For 10 films with (11-20) faces that contain nitrogen, the table gives the electron affinity and minimum direct gap as calculated with HSE06@PBE using GPAW 26.7.0. All structures come from an earlier relaxation with LDA.

```
crystal               crystal structure                   film  electron affinity (eV)  minimum direct gap (eV)
Al2Ga2In2As5N(11-20)                  –  8 Å, N at the surface                     3.9                      1.6
GaInN2(11-20)                      P3m1                 10.0 Å                     4.3                      1.7
B2PN(11-20)                         R3m                  8.6 Å                     4.1                      1.8
SrHfN2(11-20)                      R-3m                  6.6 Å                     1.5                      1.9
Y2Ga5In3N10(11-20)                    –  8 Å, Y at the surface                     2.1                      2.3
ZnSiN2(11-20)                       R3m                  7.6 Å                     3.8                      2.6
Zr2SN2(11-20)                  P6_3/mmc                  7.1 Å                     3.5                      2.7
GaAlN2(11-20)                      P3m1                  9.4 Å                     2.9                      3.7
BN(11-20)                      wurtzite                  6.4 Å                     2.3                      5.5
NaCNO(11-20)                        R3m                  6.9 Å                     1.3                      6.0
```

A larger electron affinity mostly goes with a smaller minimum direct gap. Zr2SN2(11-20) has a larger electron affinity than SrHfN2(11-20) (3.5 eV against 1.5 eV). Its minimum direct gap, at 2.7 eV, is nevertheless larger than the 1.9 eV of SrHfN2(11-20).

Likewise, GaAlN2(11-20) does not follow the tendency relative to Y2Ga5In3N10(11-20). Its electron affinity is larger (2.9 eV against 2.1 eV), and its minimum direct gap is nevertheless larger (3.7 eV against 2.3 eV). At 4.3 eV, the electron affinity of GaInN2(11-20) is the largest in the table. That of NaCNO(11-20), at 1.3 eV, is the smallest.